Here we have 8 sheets that contain niobium. For each one the table gives the mean nearest-neighbour distance and in-plane Young's modulus. These are calculated values, from PBEsol runs in GPAW.

```
crystal  mean nearest-neighbour distance (Å)  in-plane Young's modulus (N/m)
NbAsSe4                               2.5256                           49.54
NbWTe4                                2.7244                           57.30
NbTeSe                                2.6471                           71.34
NbSe2                                 2.5858                           83.10
Nb2Se3S                               2.5107                           86.36
NbSeS                                 2.4985                           90.37
Nb2SeS3                               2.4759                           92.20
NbSbC2                                2.0832                          132.38
```

A rough rule holds in this set. A larger mean nearest-neighbour distance tends to come with a lower in-plane Young's modulus. Treat it as a tendency only. Here is a case that breaks the rule. NbTeSe has a mean nearest-neighbour distance of 2.6471 Å, NbAsSe4 one of 2.5256 Å. So the mean nearest-neighbour distance is larger for NbTeSe. Its in-plane Young's modulus is 71.34 N/m, though, and that is higher than 49.54 N/m for NbAsSe4. Which crystal has the highest in-plane Young's modulus? It is NbSbC2, at 132.38 N/m. The lowest belongs to NbAsSe4, at 49.54 N/m.